This page collects calculated density of states near the Fermi level, density, elastic constant C33 and elastic constant C44 for 7 crystals that contain magnesium. The calculations used PBEsol in SIESTA 5.4.2.

```
crystal           DOS within 0.2 eV of the Fermi level (states/eV per atom)  density (g/cm³)  C33 (GPa)  C44 (GPa)
BaMgSi (P4/nmm)                                                        0.11              3.8       58.8      20.04
MgSnSe2 (P4/mmm)                                                       0.08              5.2      138.9      22.36
Ba2Mg (I4/mcm)                                                         1.12              3.6       25.8      11.23
SrMgSi (P4/nmm)                                                        0.11              3.1       73.2      32.57
MgB2 (P6/mmm)                                                          0.23              2.6      275.4      82.97
LiMg2 (P-3m1)                                                          0.43              1.4       65.2      16.24
MgSnS2 (P4/mmm)                                                        0.06              4.1      152.2      25.93
```

On the whole, the elastic constant C33 is higher in crystals whose elastic constant C44 is higher. An example against the trend: BaMgSi has an elastic constant C44 of 20.04 GPa, LiMg2 one of 16.24 GPa. The elastic constant C33 of BaMgSi is 58.8 GPa, which is lower than 65.2 GPa for LiMg2. MgB2 has the highest elastic constant C44 here (82.97 GPa). Ba2Mg has the lowest (11.23 GPa).